### Table of density of states near the Fermi level and change in volume per atom for point defects in crystals that contain carbon

Density of states near the Fermi level and change in volume per atom were calculated for 14 point defects in crystals that contain carbon with PBEsol in Quantum ESPRESSO and are collected below.

| crystal | crystal structure | defect | DOS within 0.4 eV of the Fermi level (states/eV per atom) | change in volume (%) |
|---|---|---|---|---|
| V2PC | P6_3/mmc | 25% Cr | 0.654 | -1.5 |
| GaMo2C | P6_3/mmc | 6.25% W | 0.576 | 0.0 |
| TaVC | P-3m1 | Mo-doped, cell of 24 atoms | 0.448 | 0.7 |
| NbC | rock salt | 25% Si | 0.440 | 12.6 |
| TiNbAlC | P-3m1 | 25% Zn | 0.410 | -0.2 |
| TaNbCN | P3m1 | 25% P | 0.388 | 5.7 |
| Ti2AlC | P6_3/mmc | 25% Ge | 0.379 | -1.2 |
| HfTi2CN2 | P3m1 | 12.5% V | 0.367 | -0.8 |
| NbSi2C3 | P3m1 | B-doped, cell of 24 atoms | 0.328 | 1.3 |
| Ti5C2N3 | I4/mmm | 10% Hf | 0.323 | 2.8 |
| Ti2Ta2NbC5 | R3m | 25% W | 0.322 | 0.3 |
| Ti2CN | Pmmm | 4.17% Zr | 0.309 | 1.2 |
| Zr2CN | P-6m2 | O-doped, cell of 32 atoms | 0.260 | 0.0 |
| Zr2Hf2C3N | R-3m | B-doped, cell of 32 atoms | 0.161 | 0.6 |

In this set, density of states near the Fermi level does not follow change in volume per atom in any clear way. Crystals that contain niobium: 5, mean change in volume per atom 3.9 %. All others: mean 0.2 %. Of all entries, NbC with 25% Si has the largest change in volume per atom and V2PC with 25% Cr the smallest (12.6 % and -1.5 %).